For 6 crystals that contain cobalt we have calculated the degree of spin polarisation near the Fermi level and net spin moment per atom with WC, using PySCF, and the results are collected in the following table. Before these calculations were made, the structures were relaxed with PBEsol, a different method. The mean atomic mass needs no calculation of this kind, since the formula determines it.

```
crystal  structure  degree of spin polarisation (%)  net moment per atom (μB)  mean atomic mass (u)
GdCo5       P6/mmm                             77.8                     2.378                 75.32
CoCu       WC type                             64.1                     0.836                 61.24
FeCo          R-3m                             58.6                     2.074                 57.39
Fe2CoNi       Pmmm                             60.0                     1.846                 57.33
MnCo2Si    Heusler                            100.0                     1.250                 50.22
CoSi     CsCl type                             59.6                     0.318                 43.51
```

If one sorts the table by degree of spin polarisation near the Fermi level, the mean atomic mass shows no clear pattern along the list. Of all the crystals in the table, MnCo2Si has the highest degree of spin polarisation near the Fermi level, 100.0 %, and FeCo the lowest, 58.6 %.